Below are 14 films that contain bismuth with their work function and surface energy, each calculated with PBE using GPAW 26.7.0.

| crystal | crystal structure | film | work function (eV) | surface energy (J/m²) |
|---|---|---|---|---|
| AgBiS2(11-20) | R-3m | 6.1 Å | 4.527 | 0.55 |
| Sr4Bi2O(100) | I4/mmm | 7.6 Å | 3.148 | 0.72 |
| Ba3SrBi2(100) | Immm | 8.0 Å | 2.580 | 0.40 |
| Sn3Bi2(0001) | P-3m1 | 21.0 Å | 3.814 | 0.27 |
| GaNi2Bi(100) | Pmn2_1 | 8.1 Å | 4.343 | 0.94 |
| Bi2SeO2(100) | I4/mmm | 5.9 Å | 4.271 | 0.68 |
| ZnSiBi2(11-20) | R3m | 6.8 Å | 4.437 | 0.22 |
| NaBi(101) | P4/mmm | 16.9 Å | 3.514 | 0.25 |
| TlBiTe2(10-10) | R-3m | 4.0 Å | 4.841 | 0.32 |
| Au3Bi(100) | Pmmn | 11.6 Å | 4.623 | 0.63 |
| LuPtBi(110) | half-Heusler | 9.4 Å | 3.676 | 0.99 |
| YBi(001) | rock salt | 6.3 Å | 3.974 | 0.46 |
| NiBi(10-10) | NiAs type | 14.5 Å | 4.146 | 0.66 |
| CuAuSnBi(11-20) | P3m1 | 6.7 Å | 4.404 | 0.56 |

In this table, LuPtBi(110) has the highest surface energy, at 0.99 J/m², and ZnSiBi2(11-20) the lowest, at 0.22 J/m². In this table there is no clear relation between the work function and the surface energy. With almost equal work function (4.437 eV for ZnSiBi2(11-20), 4.404 eV for CuAuSnBi(11-20)), these two still differ clearly in surface energy: 0.22 J/m² against 0.56 J/m².